### Maximum atomic spin moment and density of states near the Fermi level for a set of crystals that contain manganese

We report calculated maximum atomic spin moment and density of states near the Fermi level for 8 crystals that contain manganese. Calculations used r2SCAN in VASP 6.6.1.

| crystal | structure | max. spin moment of an atom (μB) | DOS within 0.2 eV of the Fermi level (states/eV per atom) |
|---|---|---|---|
| MnB2 | P6/mmm | 3.0 | 0.40 |
| Mn2FeSi | Heusler | 3.0 | 0.40 |
| MnB | Cmcm | 2.3 | 0.32 |
| CaMnPF | P4/nmm | 3.4 | 0.44 |
| MnZn3 | Cu3Au type | 3.6 | 0.47 |
| SrMn2BiO6 | I4mm | 3.3 | 0.11 |
| MnGa4 | Im-3m | 1.2 | 0.29 |
| MnFeNi4Pt2 | Pmmm | 3.8 | 0.44 |

The density of states near the Fermi level of MnZn3, 0.47 states/eV per atom, is the maximum of the set. The minimum, 0.11 states/eV per atom, belongs to SrMn2BiO6. In most cases the maximum atomic spin moment is larger where the density of states near the Fermi level is higher. MnB deviates from this trend: its density of states near the Fermi level (0.32 states/eV per atom) exceeds that of SrMn2BiO6 (0.11 states/eV per atom), yet its maximum atomic spin moment (2.3 μB) is smaller than that of SrMn2BiO6 (3.3 μB).

Whether each of these crystals can be made is not addressed by calculations of this kind, and some exist only in computation.